### Table of formation energy, minimum optical phonon frequency and density of states near the Fermi level for crystals that contain copper

Here are 11 crystals that contain copper with their formation energy, minimum optical phonon frequency and density of states near the Fermi level. The values come from PBEsol calculations run in the unnamed code.

| crystal | structure | formation energy (eV/atom) | min. optical phonon at Γ (cm⁻¹) | DOS within 0.2 eV of the Fermi level (states/eV per atom) |
|---|---|---|---|---|
| TiCuO2 | R3m | −1.77 | −84 | 0.475 |
| Cu2AgBi | F-43m | 0.34 | 57 | 0.363 |
| V7Cu | I4/mmm | 0.04 | 158 | 1.179 |
| SrCu2O3 | Cmmm | −1.37 | 104 | 0.307 |
| BaCu3O4 | Cmmm | −1.13 | 104 | 0.323 |
| SrCuTeO | Cmcm | −1.10 | −162 | 0.520 |
| SrCuSO | Cmcm | −1.40 | 50 | 0.185 |
| ZnCu2PbSe4 | I-42m | −0.29 | 53 | 0.300 |
| In2CuAg | P3m1 | 0.15 | 38 | 0.348 |
| Ti2CuAg | P3m1 | 0.07 | 75 | 0.869 |
| Cu2HgPbTe4 | I-42m | −0.06 | 36 | 0.296 |

Formation energy and minimum optical phonon frequency show no clear connection in this set of crystals. Reading the table: any negative frequency is really an imaginary frequency, and it tells us the structure isn't stable in this arrangement.